## Computed values for crystals of two elements: mean nearest-neighbour distance, density and minimum direct gap

For 10 crystals of two elements, we collect here the mean nearest-neighbour distance, density and minimum direct gap as calculated with MS2 using VASP. Note on the columns: the mean atomic mass is derived from the formula, not from the calculations.

```
crystal    structure  mean nearest-neighbour distance (Å)  mean atomic mass (u)  density (g/cm³)  minimum direct gap (eV)
RbI        rock salt                                 3.71                 106.2              3.5                     4.53
Cs2O            R-3m                                 2.85                  93.9              4.5                     1.63
Li3Bi       P6_3/mmc                                 2.72                  57.4              4.7                     1.03
GaSb     zinc blende                                 2.65                  95.7              5.6                     0.37
SiGe            Ama2                                 2.38                  50.4              3.9                     0.80
ZrO2        fluorite                                 2.20                  41.1              6.2                     4.06
HfC      zinc blende                                 2.17                  95.3             10.1                     0.38
Na2O           Pn-3m                                 2.16                  20.7              1.7                     0.74
SnO2          rutile                                 2.06                  50.2              6.9                     1.39
LiO         P4_2/mnm                                 1.73                  11.5              2.0                     4.12
```

There is a general trend for the mean atomic mass to be higher where the mean nearest-neighbour distance is larger. Not every crystal follows this pattern. Compare Cs2O and GaSb, whose mean nearest-neighbour distance values are 2.85 Å and 2.65 Å, respectively. Although the mean nearest-neighbour distance of Cs2O is larger, its mean atomic mass (93.9 u) is lower than that of GaSb (95.7 u).